Notes on crystals that contain sulfur: Poisson's ratio and Young's modulus

The following 11 crystals that contain sulfur were calculated with SevenNet-l3i5. The program was SevenNet 0.13.0. The table shows their Poisson's ratio and Young's modulus.

| crystal | structure | Poisson's ratio | Young's modulus (GPa) |
|---|---|---|---|
| ZnCd3Te2SeS | Pm | 0.346 | 39.43 |
| Pb3SeS2 | I4/mmm | 0.334 | 49.66 |
| MgZnCd2S4 | P3m1 | 0.356 | 48.36 |
| Co2NiSn2S2 | C2/m | 0.338 | 78.12 |
| Ba2Fe4Se3S3 | Amm2 | 0.365 | 36.41 |
| AlGaIn2S6 | R3 | 0.361 | 67.54 |
| MgCd2Se2S | I-4m2 | 0.344 | 44.62 |
| La2HS2F | P-6m2 | 0.299 | 94.70 |
| Cd2Hg2SeS3 | Cm | 0.369 | 39.26 |
| MgHg2SeS2 | P3m1 | 0.353 | 40.13 |
| Y2Si2S7 | C2/m | 0.317 | 58.51 |

The Poisson's ratio and the Young's modulus tend to move in opposite directions. Where the Poisson's ratio is higher, the Young's modulus is mostly lower. Compare AlGaIn2S6 and MgCd2Se2S. The Poisson's ratio of AlGaIn2S6 is higher, at 0.361 against 0.344. Yet its Young's modulus is higher: 67.54 GPa against 44.62 GPa. The same holds for MgZnCd2S4 and ZnCd3Te2SeS. The Poisson's ratio of MgZnCd2S4 is 0.356, and that of ZnCd3Te2SeS is 0.346. Thus MgZnCd2S4 has the higher Poisson's ratio. Its Young's modulus of 48.36 GPa is nevertheless higher than the 39.43 GPa of ZnCd3Te2SeS.